Calculated elastic constant C33 and Drude plasma energy for crystals of space group P4/nmm

The table below gives the elastic constant C33 and Drude plasma energy of 10 crystals of space group P4/nmm, calculated with PBEsol in VASP 6.6.1. Do not confuse the mean atomic mass with the calculated values. It is taken from the formula.

```
crystal	C33 (GPa)	Drude plasma energy (eV)	mean atomic mass (u)
WMo	522	7.6	140
TiVSi	349	3.8	42
TaSiGe	340	5.5	94
TiVGe	335	3.8	57
VSiGe	329	4.5	51
HfTiGe	278	3.7	100
ZrTiGe	278	3.6	71
ScTiSi	229	2.8	40
LaGaRu	86	2.6	103
LaRuC	52	3.5	84
```

A higher elastic constant C33 usually goes with a higher Drude plasma energy in this table. This is a tendency, and it has exceptions. A counterexample is TiVSi, which has a higher elastic constant C33 than VSiGe (349 GPa against 329 GPa) and still a Drude plasma energy that is lower (3.8 eV against 4.5 eV). The elastic constant C33 runs from 52 GPa for LaRuC up to 522 GPa for WMo.